Formation energy, elastic constant C12 and longitudinal speed of sound of crystals of space group I-42m

We take 9 crystals of space group I-42m and compare their formation energy, elastic constant C12 and longitudinal speed of sound, calculated with PET-OMat-S using UPET.

<table>
<tr><th>crystal</th><th>formation energy (eV/atom)</th><th>C12 (GPa)</th><th>longitudinal speed of sound (km/s)</th></tr>
<tr><td>CoCu2GeTe4</td><td>−0.0444</td><td>34</td><td>3.0</td></tr>
<tr><td>In2CdSnAs4</td><td>−0.1782</td><td>36</td><td>3.8</td></tr>
<tr><td>CoCu2PbSe4</td><td>−0.1969</td><td>51</td><td>3.4</td></tr>
<tr><td>GaAgHg2Te4</td><td>−0.2239</td><td>30</td><td>2.9</td></tr>
<tr><td>HfCo4Ge6</td><td>−0.2785</td><td>78</td><td>5.1</td></tr>
<tr><td>B4AsP3</td><td>−0.3114</td><td>67</td><td>9.6</td></tr>
<tr><td>Zn2InCuS4</td><td>−0.6537</td><td>55</td><td>5.0</td></tr>
<tr><td>Mg2GaCuSe4</td><td>−0.8367</td><td>43</td><td>4.4</td></tr>
<tr><td>BeAl2SiN4</td><td>−1.3300</td><td>141</td><td>11.1</td></tr>
</table>

Looking at elastic constant C12, the range runs from 30 GPa for GaAgHg2Te4 up to 141 GPa for BeAl2SiN4. On the whole, the crystals with a higher longitudinal speed of sound are also the ones with a higher elastic constant C12. Take In2CdSnAs4 and CoCu2PbSe4: the longitudinal speed of sound is higher for In2CdSnAs4 (3.8 km/s against 3.4 km/s), but the elastic constant C12 is lower (36 GPa against 51 GPa).